The data set covers 9 crystals of space group P3m1. For each of them the table gives the mean nearest-neighbour distance, effective hole mass and effective electron mass, calculated with PBEsol in VASP.

```
crystal	mean nearest-neighbour distance (Å)	hole mass (mₑ)	electron mass (mₑ)
LaYIn2O6	2.2629	4.8	0.32
Al4GaInN6	1.9142	0.8	0.30
MgZn6HgS8	2.3439	0.5	0.18
Sc3GaIn4N8	2.0828	0.5	0.18
MgCd5SeS5	2.5161	0.4	0.13
Zn6Te2SeS3	2.3899	0.3	0.12
Al2SbAs	2.5207	0.2	0.12
Be2Cd4Te3Se3	2.5059	0.2	0.08
AlInAs2	2.5114	0.1	0.04
```

- The mean nearest-neighbour distance is largest for Al2SbAs, at 2.5207 Å, and smallest for Al4GaInN6, at 1.9142 Å.
- Crystals with a larger effective hole mass mostly have a smaller mean nearest-neighbour distance.
- This does not hold for MgCd5SeS5 and Be2Cd4Te3Se3: MgCd5SeS5 has the larger effective hole mass of the two, 0.4 mₑ against 0.2 mₑ, and still the larger mean nearest-neighbour distance, 2.5161 Å against 2.5059 Å.